For 14 crystals of three elements I ran PBE calculations in VASP 6.6.1. The table gives the resulting formation energy, mean nearest-neighbour distance and density. I took the mean atomic mass from the formula, not from the calculations.

| crystal | structure | formation energy (eV/atom) | mean nearest-neighbour distance (Å) | density (g/cm³) | mean atomic mass (u) |
|---|---|---|---|---|---|
| AgSnF6 | P-1 | −1.921 | 2.02 | 4.31 | 42.57 |
| ZnCdO2 | Cm | −1.196 | 2.06 | 5.97 | 52.45 |
| AgSbO3 | R-3 | −1.012 | 2.10 | 6.40 | 55.53 |
| Zr4Ni3P8 | P-4m2 | −0.986 | 2.46 | 5.73 | 52.58 |
| Al2GaP3 | Cc | −0.559 | 2.38 | 2.87 | 36.10 |
| Al2Ni7Si2 | P-6m2 | −0.483 | 2.35 | 6.59 | 47.36 |
| Nb3Ru2N5 | R-3m | −0.366 | 2.15 | 8.77 | 55.09 |
| Al2NiCu | P-6m2 | −0.315 | 2.51 | 5.55 | 44.05 |
| Mg2CrB6 | P6/mmm | −0.196 | 1.97 | 3.42 | 18.39 |
| Ga4Sb3As | I-42m | −0.193 | 2.58 | 5.26 | 89.89 |
| Zn3In2Ni3 | Pmm2 | −0.043 | 2.57 | 8.39 | 75.23 |
| InAg6Sn | Pmm2 | 0.056 | 2.94 | 9.22 | 110.09 |
| BaReBi2 | I-4m2 | 0.099 | 3.07 | 9.98 | 185.38 |
| AlCu2B2 | Cmmm | 0.185 | 2.02 | 5.43 | 35.14 |

Crystals with a higher mean atomic mass mostly have a larger mean nearest-neighbour distance too. AgSbO3 and Al2NiCu go against this. AgSbO3 has the higher mean atomic mass (55.53 u against 44.05 u), yet its mean nearest-neighbour distance is smaller: 2.10 Å against 2.51 Å. The mean nearest-neighbour distance is largest for BaReBi2, with 3.07 Å, and smallest for Mg2CrB6, with 1.97 Å.